I ran PBE calculations in VASP 6.6.1 for 12 crystals that contain arsenic and collected their volume per atom and density in the table below. Mean atomic masses are taken from the formulas, not from the calculations.

| crystal | structure | mean atomic mass (u) | volume per atom (Å³) | density (g/cm³) |
|---|---|---|---|---|
| GaAsSe3 | P3m1 | 76.31 | 24.21 | 5.234 |
| AsO | P4/mmm | 45.46 | 15.35 | 4.918 |
| InAs2 | fluorite | 88.22 | 25.05 | 5.848 |
| AlAs | P6_3/mmc | 50.95 | 22.56 | 3.750 |
| Ga3As2P | P6_3mc | 65.00 | 22.75 | 4.744 |
| B3As5 | I-43m | 50.88 | 14.72 | 5.740 |
| GaAl3As4 | Pm-3m | 56.29 | 18.94 | 4.936 |
| InAs3 | P4/mmm | 84.90 | 21.27 | 6.628 |
| BAs2 | P6/mmm | 53.55 | 16.59 | 5.360 |
| TiAs3Te | Pmmm | 80.05 | 22.77 | 5.838 |
| In3As | P4/mmm | 104.85 | 26.24 | 6.635 |
| ScAlTlAs3 | P-6m2 | 83.51 | 23.44 | 5.916 |

Crystals with a larger volume per atom tend to have a higher mean atomic mass as well, though not in every case. Not every crystal fits. Compared with InAs3, GaAsSe3 has a larger volume per atom (24.21 Å³ versus 21.27 Å³) but a lower mean atomic mass (76.31 u versus 84.90 u). A further counterexample is AlAs compared with GaAl3As4. The volume per atom of AlAs is larger (22.56 Å³ vs. 18.94 Å³), while its mean atomic mass of 50.95 u is lower than the 56.29 u I computed for GaAl3As4. Mean volume per atom: 24.19 Å³ for the 3 crystals that contain indium, 20.15 Å³ for the others.